## Calculated values of distance to the site's neighbours and change in volume per atom across point defects in crystals that contain hafnium

Using GPAW at the LDA level, we calculated the distance to the site's neighbours and change in volume per atom of 10 point defects in crystals that contain hafnium. The results are tabulated below.

```
crystal     crystal structure                                           defect  mean distance to neighbours (Å)  change in volume (%)
Hf3TiSi2C6               P31m                       Al-doped, cell of 36 atoms                           2.1448                  −0.4
HfMoCO                   P3m1                                           25% Nb                           2.2632                  −1.1
Hf2SnC               P6_3/mmc                                           25% Zr                           2.2791                   0.8
ZrHfN2                  P-6m2  25% O, −1.2% biaxial strain in the (0001) plane                           2.2865                   0.8
HfWN2                   P-6m2                                           25% Zr                           2.3187                   0.3
Zr2HfN3                 P-3m1                                          8.33% F                           2.3829                   0.9
HfN                 rock salt                                          12.5% S                           2.4293                   6.0
HfSe2               CdI2 type                       Cl-doped, cell of 27 atoms                           2.6421                  −1.0
ZrHfTi2S8                P2/m                                         12.5% As                           2.6430                  −0.7
HfMo2             cubic Laves                                           25% Sc                           3.1160                   0.0
```

Within this set, knowing the distance to the site's neighbours of a crystal says little about its change in volume per atom.